For 11 crystals of space group Fm-3m that contain fluorine, band gap, density and lattice parameter a were calculated with WC in GPAW 26.7.0 and are tabulated below. The mean atomic mass is taken from the formula rather than computed.

```
crystal	band gap (eV)	mean atomic mass (u)	density (g/cm³)	a (Å)
Rb2KBiF6	4.74	53.30	4.12	9.50
Rb2KScF6	6.61	36.90	3.34	9.02
Cs2NaYF6	7.14	49.17	4.47	9.01
Rb2CdHgF6	1.65	59.79	5.52	8.96
PbF3	1.76	66.05	4.92	8.94
SnF3	2.67	43.93	3.60	8.65
Rb2SiF6	7.31	34.78	3.44	8.46
GeF3	3.30	32.41	3.33	8.02
ZrNiF6	1.58	32.99	3.47	7.96
SiF3	3.99	21.27	2.42	7.76
TiNiF6	1.36	27.57	3.23	7.69
```

- Rb2KBiF6 shows the largest lattice parameter a here (9.50 Å), while TiNiF6 shows the smallest (7.69 Å).
- A higher mean atomic mass mostly goes with a larger lattice parameter a.
- One case against the tendency is PbF3 versus Rb2KScF6: mean atomic mass 66.05 u against 36.90 u, but lattice parameter an 8.94 Å against 9.02 Å, so the lattice parameter a of PbF3 is smaller.
- Crystals that contain rubidium (4 in all) average 8.98 Å in lattice parameter a, against 8.29 Å for the remaining ones.
- Down the group, the lattice parameter a rises at each step: SiF3 7.76 Å, GeF3 8.02 Å, SnF3 8.65 Å, PbF3 8.94 Å.

Measured band gaps are usually larger than those from WC.